The values in the table are not measured but calculated: mean nearest-neighbour distance, maximum zone-centre phonon frequency without LO shift and minimum direct gap for 11 crystals that contain sulfur, obtained with rVV10 in the unnamed code.

| crystal | mean nearest-neighbour distance (Å) | max. phonon at Γ, no LO shift (cm⁻¹) | minimum direct gap (eV) |
|---|---|---|---|
| Sn4TeS7 (P3m1) | 2.659 | 296 | 0.724 |
| Zr2Sn2SeS7 (P3m1) | 2.620 | 328 | 1.073 |
| Hf2Sn2SeS7 (P3m1) | 2.609 | 331 | 1.090 |
| ZrS2 (CdI2 type) | 2.588 | 311 | 1.421 |
| WS2 (P6_3/mmc) | 2.440 | 418 | 1.698 |
| H2C5S2BrN2 (P2_1/c) | 1.360 | 3140 | 1.164 |
| H2C3S2 (P2_1/c) | 1.317 | 3140 | 1.216 |
| AsH5C4SO4 (P-1) | 1.282 | 3092 | 2.581 |
| H2C4SN (P2_1/c) | 1.273 | 3136 | 2.799 |
| PH5C4SO4 (P-1) | 1.267 | 3093 | 2.609 |
| H3C4S (P2_1/c) | 1.205 | 3164 | 2.515 |

On the whole, the mean nearest-neighbour distance decreases as the maximum zone-centre phonon frequency without LO shift increases. Not every pair follows this. Although H2C5S2BrN2 has a higher maximum zone-centre phonon frequency without LO shift than PH5C4SO4 (3140 cm⁻¹ against 3093 cm⁻¹), its mean nearest-neighbour distance is larger (1.360 Å against 1.267 Å).